## Electron affinity, ionisation energy and band gap for a set of films with (010) faces

I run HSE06@PBE calculations in GPAW for 14 films with (010) faces, and the table shows the resulting electron affinity, ionisation energy and band gap. The geometries are those relaxed with r2SCAN, a separate step with another method.

```
crystal          crystal structure    film  electron affinity (eV)  ionisation energy (eV)  band gap (eV)
BaSnS2(010)                 P2_1/c  18.7 Å                     1.8                     4.3          2.524
AlIn2Sb2As(010)               Imm2  19.8 Å                     4.0                     4.8          0.826
AlGa3As3P(010)                  Cm   7.9 Å                     3.8                     5.5          1.746
Ga3InAs2P2(010)                 Cm   6.0 Å                     4.5                     5.6          1.017
AlIn2P3(010)                    Cc  10.5 Å                     3.6                     5.7          2.179
Cd3Te2Se(010)                 Imm2  13.5 Å                     4.0                     5.8          1.734
Al2PN(010)                      Cm   5.2 Å                     3.5                     6.1          2.666
Cd4TeSeS2(010)                  Cm   8.6 Å                     3.9                     6.2          2.279
ZnCdSe2(010)                Pmc2_1   7.2 Å                     3.8                     6.2          2.445
NaNO2(010)                    Imm2   8.1 Å                     3.8                     7.5          3.737
KClO3(010)                  P2_1/m  16.8 Å                     0.9                     7.8          6.924
TaNbO5(010)                 P2_1/m   3.8 Å                     3.2                     7.9          4.702
SiGeO4(010)                     Pc   7.1 Å                     4.3                     9.3          4.979
CaF2(010)                   Pmc2_1  16.7 Å                     1.6                     9.7          8.046
```

On the whole, the ionisation energy rises with the band gap: where the band gap is larger, the ionisation energy tends to be higher too. BaSnS2(010) and Cd3Te2Se(010) go against this: BaSnS2(010) has the larger band gap (2.524 eV against 1.734 eV), yet its ionisation energy is lower, 4.3 eV against 5.8 eV. Of all the crystals here, CaF2(010) comes out with the highest ionisation energy (9.7 eV), while BaSnS2(010) has the lowest (4.3 eV). Averaged over the crystals that contain oxygen, 4 in all, the ionisation energy is 8.1 eV. For the rest it is 6.0 eV.